Results table: maximum atomic orbital moment, gap between filled and empty levels and maximum atomic spin moment of point defects in crystals that contain oxygen

The table below lists the maximum atomic orbital moment, gap between filled and empty levels and maximum atomic spin moment of 8 point defects in crystals that contain oxygen, calculated with PBEsol+SOC in VASP. Relaxation of the crystal structures had been carried out with r2SCAN beforehand.

```
crystal  crystal structure                       defect  max. orbital moment of an atom (μB)  gap between filled and empty levels (eV)  max. spin moment of an atom (μB)
LiO               P6_3/mmc   Be-doped, cell of 32 atoms                                 0.00                                      0.41                               0.4
LaTaO4              Cmc2_1   Ba-doped, cell of 24 atoms                                 0.01                                      0.10                               0.3
BaNiO2                Cmcm                       25% Al                                 0.01                                      0.00                               0.4
CaRu2O6              P-31m  O vacancy, cell of 26 atoms                                 0.01                                      0.00                               0.5
Mn2O3                 Ia-3  O vacancy, cell of 39 atoms                                 0.02                                      0.00                               3.9
SrTiO3              I4/mcm   Mn-doped, cell of 40 atoms                                 0.02                                      1.43                               2.6
YCuO2                 R-3m   Co-doped, cell of 28 atoms                                 0.16                                      0.73                               1.9
PbTiO3                P4mm   Rh-doped, cell of 40 atoms                                 0.54                                      0.00                               0.7
```

No clear relation between maximum atomic spin moment and gap between filled and empty levels shows up in this table.